## Calculated mean nearest-neighbour distance and surface energy across films with (010) faces

The table lists the mean nearest-neighbour distance and surface energy of 7 films with (010) faces, which we calculate with EAM in LAMMPS.

<table>
<tr><th>crystal</th><th>crystal structure</th><th>film</th><th>mean nearest-neighbour distance (Å)</th><th>surface energy (J/m²)</th></tr>
<tr><td>FeCo(010)</td><td>Cmmm</td><td>8.1 Å</td><td>2.432</td><td>1.779</td></tr>
<tr><td>NiCu3(010)</td><td>C2/m</td><td>7.5 Å</td><td>2.496</td><td>2.438</td></tr>
<tr><td>CoNiCu(010)</td><td>Imm2</td><td>9.0 Å</td><td>2.499</td><td>1.818</td></tr>
<tr><td>CoCuAg(010)</td><td>P2_1/m</td><td>6.7 Å</td><td>2.513</td><td>1.414</td></tr>
<tr><td>W3Mo2(010)</td><td>Fmmm</td><td>4.5 Å</td><td>2.697</td><td>2.397</td></tr>
<tr><td>W2Mo(010)</td><td>Fmmm</td><td>6.8 Å</td><td>2.716</td><td>2.432</td></tr>
<tr><td>TaW(010)</td><td>P2/m</td><td>20.4 Å</td><td>2.750</td><td>2.260</td></tr>
</table>

The surface energy reaches its maximum for NiCu3(010) (2.438 J/m²) and its minimum for CoCuAg(010) (1.414 J/m²). Across the table, the surface energy gives no clear guide to the mean nearest-neighbour distance. The mean surface energy reaches 1.670 J/m² among the 3 crystals that contain cobalt and 2.382 J/m² among the rest.